The table below lists the minimum direct gap and ionisation energy of 15 films that contain carbon, all calculated with LDA in CP2K. As a preparation step, all crystal structures were relaxed with r2SCAN.

```
crystal,crystal structure,film,minimum direct gap (eV),ionisation energy (eV)
KCSN(010),Pbcm,9.9 Å,4.0,6.02
CsCSN(100),Pnma,12.3 Å,3.9,5.51
LaCO(010),C2/m,7.9 Å,3.0,4.78
SiC(10-10),P6_3mc,"10.7 Å, H-capped",2.6,4.94
MgCd2C3N6(010),C2/m,15.5 Å,2.3,5.27
GeSiC2(100),P-4m2,"11.0 Å, H-capped",2.1,4.56
TiSi3C4(11-20),P3m1,6.3 Å,1.0,4.99
Si4C(11-20),R3m,3.5 Å,0.8,5.21
Si3Ge4C(11-20),R3m,3.7 Å,0.8,4.96
GeC5(11-20),P3m1,8.3 Å,0.8,4.84
Si3C(11-20),P3m1,6.7 Å,0.5,4.79
GeSn5C4(11-20),R3m,7.5 Å,0.5,4.70
ScGa3C3(11-20),P-6m2,6.9 Å,0.5,3.96
ZrSiC2(10-10),P6_3mc,8.5 Å,0.5,3.44
Si5C(100),I-4m2,"7.1 Å, H-capped",0.3,4.07
```

Looking down the column, KCSN(010) has the highest ionisation energy in the table (6.02 eV), while ZrSiC2(10-10) has the lowest (3.44 eV). One trend stands out: when the minimum direct gap is larger, the ionisation energy is in most cases higher too. Exceptions do occur, such as LaCO(010) compared with Si4C(11-20). With 3.0 eV against 0.8 eV, LaCO(010) has the larger minimum direct gap, but its ionisation energy (4.78 eV) is lower than that of Si4C(11-20) (5.21 eV). The 3 crystals that contain nitrogen have a mean ionisation energy of 5.60 eV. For the others, the mean is 4.60 eV.